### Worked example: minimum direct gaps of crystals that contain lithium

Consider the following 15 crystals that contain lithium. Their minimum direct gaps were calculated using GPAW 26.7.0 at the TASK level, and the results are given in the table. Before these calculations were made, each structure was relaxed using r2SCAN. The mean atomic mass listed here is fixed by the formula and is not part of the computed data.

```
crystal,structure,mean atomic mass (u),minimum direct gap (eV)
LiCl,rock salt,21.2,9.68
Li2Te,antifluorite,47.2,5.37
LiAlSe2,I-42d,48.0,4.68
LiC,Immm,9.5,4.37
LiGaSiSe4,I-4,60.1,3.88
LiNbO3,cubic perovskite,29.6,3.31
LiZnP,half-Heusler,34.4,3.02
LiBeSb,P6_3mc,45.9,2.13
NaLi2LaP2,P-3m1,39.6,2.07
LiBiTe2,R-3m,117.8,1.95
LiZnAs,half-Heusler,49.1,1.93
LiIrS2,P-3m1,65.8,1.85
NaLi2LaSb2,P-3m1,69.9,1.85
NaLi2LaBi2,P-3m1,99.0,1.83
LiZnSb,P6_3mc,64.7,1.28
```

The minimum direct gap and the mean atomic mass broadly move in opposite directions: the crystals with a larger minimum direct gap are, for the most part, those with a lower mean atomic mass. This does not hold for every pair. Although the minimum direct gap of Li2Te (5.37 eV) is larger than that of LiNbO3 (3.31 eV), the mean atomic mass of Li2Te is higher: 47.2 u against 29.6 u. A further case runs against the trend. For LiAlSe2 the minimum direct gap is 4.68 eV and for LiZnP it is 3.02 eV, so LiAlSe2 has the larger minimum direct gap. Even so, the mean atomic mass of LiAlSe2, 48.0 u, is higher than the 34.4 u of LiZnP. LiBiTe2 and LiZnAs have almost the same minimum direct gap, 1.95 eV and 1.93 eV, but clearly different mean atomic masses: 117.8 u and 49.1 u.